The table below lists the minimum optical phonon frequency and elastic constant C44 of 9 crystals that contain aluminium, all calculated with PET-OMat-S in UPET.

```
crystal,min. optical phonon at Γ (cm⁻¹),C44 (GPa)
Al3Ni2Ru (P4/mmm),128.48,106
AlGa2AsP2 (I-4m2),81.76,57
AlCu3Pt (R3m),59.81,49
ZnAl3Pt12 (P4/mmm),41.67,94
AlGa2Sb2As (P3m1),40.63,28
AlGa2BSb4 (R3m),38.87,28
AlGa6As4P3 (R3m),36.28,37
AlInFe2Cu2 (P-6m2),-64.92,31
La3ScAl2O9 (P4/mmm),-144.30,20
```

The minimum optical phonon frequency is highest for Al3Ni2Ru, at 128.48 cm⁻¹, and lowest for La3ScAl2O9, at -144.30 cm⁻¹. In most cases a higher elastic constant C44 goes with a higher minimum optical phonon frequency. AlGa6As4P3 and AlGa2Sb2As are a case where the tendency fails, since AlGa6As4P3 has the higher elastic constant C44 (37 GPa compared with 28 GPa) but a minimum optical phonon frequency that is lower (36.28 cm⁻¹ compared with 40.63 cm⁻¹).

Where the table gives a negative phonon frequency, this is to be understood as an imaginary one, and it implies that the crystal is not stable in the structure shown.